Below are the mean nearest-neighbour distance, net spin moment per atom and band gap of 10 films that contain oxygen. All values were calculated with PBEsol in the unnamed code.

```
crystal        crystal structure                    film  mean nearest-neighbour distance (Å)  net moment per atom (μB)  band gap (eV)
CaFeSO(11-20)             P6_3mc                   7.5 Å                               2.0053                       1.0           0.17
TiVO4(100)               P-42_1m                   9.1 Å                               1.8212                       0.2           0.00
GdScO3(001)                 Pnma                  10.9 Å                               2.0922                       1.4           2.85
NiWO4(110)                  P2/c                  10.6 Å                               1.8658                       0.3           0.29
V2CuO6(100)                  P-1                  13.8 Å                               1.7173                       0.1           0.46
Ti2VO5(001)                    –  10 Å, V at the surface                               1.8669                       0.3           0.00
CaRuO3(100)                 Pnma                   8.3 Å                               1.9991                       0.3           0.00
TaCrO4(110)               I4_1md                   7.0 Å                               1.9002                       0.5           0.75
Sr2CrO4(001)              I4/mmm                  18.8 Å                               2.0814                       0.3           0.00
EuO(110)                       –  9 Å, Eu at the surface                               2.3793                       3.5           0.00
```

Crystals with a larger mean nearest-neighbour distance mostly had a larger net spin moment per atom as well. This did not hold for Sr2CrO4(001) and TaCrO4(110). Sr2CrO4(001) had a larger mean nearest-neighbour distance (2.0814 Å, against 1.9002 Å for TaCrO4(110)), and yet its net spin moment per atom was smaller: 0.3 μB against 0.5 μB. The mean nearest-neighbour distance ranged from 1.7173 Å for V2CuO6(100) to 2.3793 Å for EuO(110).